Calculations with MACE-MPA-0, carried out in MACE, yielded the densities of the 7 crystals of space group Pnma that contain tellurium shown in the table. Do not count the mean atomic mass among the results. You can work it out from the formula.

| crystal | mean atomic mass (u) | density (g/cm³) |
|---|---|---|
| LaTeBr | 115 | 6.26 |
| Na2Te | 58 | 3.23 |
| K2Te | 69 | 2.76 |
| Rb2Te | 100 | 3.51 |
| CuBiTe2 | 132 | 7.17 |
| TlAgTe | 147 | 8.28 |
| Cs2Te | 131 | 4.06 |

For TlAgTe the density is 8.28 g/cm³. No crystal in the table goes above that. For K2Te it is 2.76 g/cm³, and none goes below. The density and the mean atomic mass tend to rise together in this table. A crystal with a higher density will most often have a higher mean atomic mass. A few may break the pattern. The trend does not hold for every pair. Compare LaTeBr with Cs2Te. The density of LaTeBr is 6.26 g/cm³, that of Cs2Te is 4.06 g/cm³. But the mean atomic mass of LaTeBr is lower, at 115 u against 131 u. Why is Cs2Te the less dense one? Its atoms are heavier, so mass does not explain it. The volume does. Each atom of Cs2Te occupies 53.590 Å³, against 30.628 Å³ in LaTeBr. Now follow one group of the periodic table: Na2Te 3.23 g/cm³, K2Te 2.76 g/cm³, Rb2Te 3.51 g/cm³, Cs2Te 4.06 g/cm³. Only one element changes, moving down the group. The density does not rise or fall all the way.